### Band gap, maximum zone-centre phonon frequency without LO shift and mean nearest-neighbour distance of crystals that contain magnesium

This table covers band gap, maximum zone-centre phonon frequency without LO shift and mean nearest-neighbour distance for 8 crystals that contain magnesium. The numbers come from calculations. They were run in the unnamed code with r2SCAN.

```
crystal   structure  band gap (eV)  max. phonon at Γ, no LO shift (cm⁻¹)  mean nearest-neighbour distance (Å)
CaMgC2O6        R-3           5.87                               1453.27                                 1.47
MgC2         rutile           2.91                               1977.68                                 1.55
MgSO4          Cmcm           6.52                               1229.45                                 1.56
MgZnO2          R3m           1.99                                630.33                                 1.97
MgZn2O3        P3m1           1.70                                631.84                                 1.97
MgF2         rutile           8.07                                517.50                                 1.98
MgO       rock salt           5.68                                399.22                                 2.10
MgZnSe2         R3m           2.24                                328.77                                 2.49
```

The top value of the maximum zone-centre phonon frequency without LO shift belongs to MgC2: 1977.68 cm⁻¹. The bottom value belongs to MgZnSe2: 328.77 cm⁻¹. The maximum zone-centre phonon frequency without LO shift and the mean nearest-neighbour distance tend to move in opposite directions. A higher maximum zone-centre phonon frequency without LO shift usually comes with a smaller mean nearest-neighbour distance. An exception is MgC2 compared with CaMgC2O6. Its maximum zone-centre phonon frequency without LO shift is higher: 1977.68 cm⁻¹ versus 1453.27 cm⁻¹. Its mean nearest-neighbour distance is larger: 1.55 Å versus 1.47 Å.